Calculated values of surface energy and mean nearest-neighbour distance for films with (11-20) faces that contain silver

The table below lists the surface energy and mean nearest-neighbour distance of 16 films with (11-20) faces that contain silver. All values were calculated with PET-OMat-S in UPET.

| crystal | crystal structure | film | surface energy (J/m²) | mean nearest-neighbour distance (Å) |
|---|---|---|---|---|
| AgRu(11-20) | WC type | 8.1 Å | 1.211 | 2.5680 |
| In3NiAg(11-20) | P3m1 | 9.3 Å | 0.568 | 2.6972 |
| CuAg(11-20) | P3m1 | 5.5 Å | 1.021 | 2.5445 |
| Li3AgPCl(11-20) | R3m | 7.1 Å | 0.235 | 2.4159 |
| CoCu2Ag(11-20) | P3m1 | 6.5 Å | 1.236 | 2.4744 |
| CrAgTe2(11-20) | P-3m1 | 8.3 Å | 0.361 | 2.7018 |
| GaAgBrN(11-20) | R3m | 8.3 Å | 0.184 | 2.1076 |
| Y2CoAgBi2(11-20) | R3m | 9.3 Å | 0.837 | 2.7373 |
| In3Ag5(11-20) | P-3m1 | 7.8 Å | 0.505 | 2.9088 |
| NiAg(11-20) | WC type | 5.4 Å | 1.168 | 2.4911 |
| AlAg(11-20) | R-3m | 10.2 Å | 0.838 | 2.7654 |
| Ag2BrCl(11-20) | R-3m | 8.1 Å | 0.220 | 2.6440 |
| Ag(11-20) | hcp | 7.3 Å | 0.845 | 2.8701 |
| Ag3Au(11-20) | R-3m | 5.9 Å | 0.846 | 2.8156 |
| AlCuAg2(11-20) | P3m1 | 4.2 Å | 1.063 | 2.5766 |
| AgPt(11-20) | WC type | 4.2 Å | 1.434 | 2.6995 |

The mean nearest-neighbour distance and the surface energy show no clear relation in this table. In3NiAg(11-20) and AgPt(11-20) match closely in mean nearest-neighbour distance, at 2.6972 Å and 2.6995 Å respectively. Their surface energies, 0.568 J/m² and 1.434 J/m², do not.